# Results for crystals that contain gallium: Poisson's ratio, bulk modulus and mean nearest-neighbour distance

In UPET, we ran PET-OMAD-S calculations on 11 crystals that contain gallium. The table holds the resulting Poisson's ratio, bulk modulus and mean nearest-neighbour distance.

| crystal | Poisson's ratio | bulk modulus (GPa) | mean nearest-neighbour distance (Å) |
|---|---|---|---|
| Sc3Al3Ga2As8 (Cmm2) | 0.406 | 63.03 | 2.49 |
| YScGaN3 (P3m1) | 0.330 | 186.78 | 2.24 |
| NaGaS2 (I-42d) | 0.322 | 34.56 | 2.40 |
| GaIn3N4 (P-4m2) | 0.320 | 140.10 | 2.09 |
| Al2GaInP4 (P-42m) | 0.288 | 77.13 | 2.39 |
| GaIn4SbAs4 (R3m) | 0.287 | 52.57 | 2.60 |
| AlGa2InSbAs3 (Pmm2) | 0.282 | 56.69 | 2.51 |
| AlGa2In2SbAs4 (Cm) | 0.282 | 56.23 | 2.50 |
| Ga3InSb4 (P-4m2) | 0.281 | 45.98 | 2.67 |
| Ga3InSb3As (R3m) | 0.277 | 49.14 | 2.58 |
| GaBP2 (P-4m2) | 0.244 | 114.70 | 2.10 |

If you compare the mean nearest-neighbour distance and the bulk modulus column, you will see that a larger mean nearest-neighbour distance mostly goes with a lower bulk modulus. One exception is GaIn4SbAs4, whose mean nearest-neighbour distance of 2.60 Å is larger than the 2.40 Å of NaGaS2, whilst its bulk modulus, 52.57 GPa, is higher than 34.56 GPa.